# Calculated change in volume per atom and substitution energy, arsenic-doped crystals

Below are change in volume per atom and substitution energy for 9 arsenic-doped crystals. All numbers come from our own MACE-MPA-0 calculations in MACE.

| crystal | crystal structure | defect | change in volume (%) | substitution energy (eV) |
|---|---|---|---|---|
| SiC | wurtzite | As-doped, +1.5% biaxial strain in the (0001) plane, cell of 36 atoms | 1.943 | 2.92 |
| HfTiSbP | P6_3mc | As-doped, cell of 32 atoms | 0.650 | 0.77 |
| GaAlP2 | R3m | As-doped, cell of 28 atoms | 0.972 | 0.40 |
| LaOs4P12 | Im-3 | As-doped, cell of 34 atoms | 0.774 | 0.52 |
| Si9Sn | R3m | As-doped, cell of 40 atoms | -1.484 | -0.50 |
| Mg2Ge | antifluorite | As-doped, cell of 24 atoms | -0.431 | -0.70 |
| Ni3Sn | P6_3/mmc | As-doped, cell of 24 atoms | -1.581 | 0.37 |
| In2S3 | R-3c | As-doped, cell of 30 atoms | 0.974 | 1.41 |
| AlGa3Sb4 | P3m1 | As-doped, cell of 32 atoms | -1.245 | -0.21 |

- As-doped SiC has the highest substitution energy in the table, at 2.92 eV, and As-doped Mg2Ge the lowest, at -0.70 eV.
- The substitution energy and the change in volume per atom tend to rise together here: a higher substitution energy usually comes with a larger change in volume per atom.
- Compare As-doped Ni3Sn with As-doped Mg2Ge: the substitution energy of As-doped Ni3Sn is higher (0.37 eV against -0.70 eV), and still its change in volume per atom is smaller, at -1.581 % against -0.431 %.

We treat the defects as neutral and take their energies for atoms exchanged with the pure elements.